### Computed band gaps of crystals that contain yttrium

This record gives calculated band gaps for 8 crystals that contain yttrium. The calculations were run in Quantum ESPRESSO with PBE. Structural relaxation had been done separately, with LDA. Unlike the other columns, the mean atomic mass came directly from the composition.

```
crystal    structure  band gap (eV)  mean atomic mass (u)
NaYF4           R-3m          7.183                  31.3
YCoO3           R-3c          0.436                  39.2
Y3Al5N8         Cmm2          1.163                  32.1
YScAlN3         P3m1          0.265                  33.8
Y3Sc5N8         Cmm2          0.000                  37.7
YFeO3           R-3c          0.000                  38.5
YScInN3         P3m1          1.179                  48.5
YInAg2Te4        I-4          1.194                 116.2
```

The band gap and the mean atomic mass appeared unrelated for this set. The band gap of YScInN3 (1.179 eV) was close to that of YInAg2Te4 (1.194 eV), while the mean atomic mass differed markedly, at 48.5 u and 116.2 u.

Band gaps from PBE tended to fall short of measured gaps.